The table below lists band gaps for 6 crystals that contain zirconium, calculated with GLLB-SC in GPAW 26.7.0. Structural relaxation had been carried out earlier with HSE06+D3, not with the method of these calculations. The mean atomic mass requires no calculation of the kind described here. It is fixed by the formula.

```json
[
  {"crystal": "ZrS3 (P2_1/m)", "band gap (eV)": 2.2, "mean atomic mass (u)": 46.85},
  {"crystal": "ZrS2 (CdI2 type)", "band gap (eV)": 2.2, "mean atomic mass (u)": 51.78},
  {"crystal": "Zr3SeS5 (R3)", "band gap (eV)": 2.0, "mean atomic mass (u)": 56.99},
  {"crystal": "ZrSeS (P1)", "band gap (eV)": 1.6, "mean atomic mass (u)": 67.42},
  {"crystal": "Zr3Se5S (R3)", "band gap (eV)": 1.2, "mean atomic mass (u)": 77.84},
  {"crystal": "ZrSe2 (CdI2 type)", "band gap (eV)": 1.1, "mean atomic mass (u)": 83.06}
]
```

As a tendency, the crystals whose band gap is larger show a lower mean atomic mass.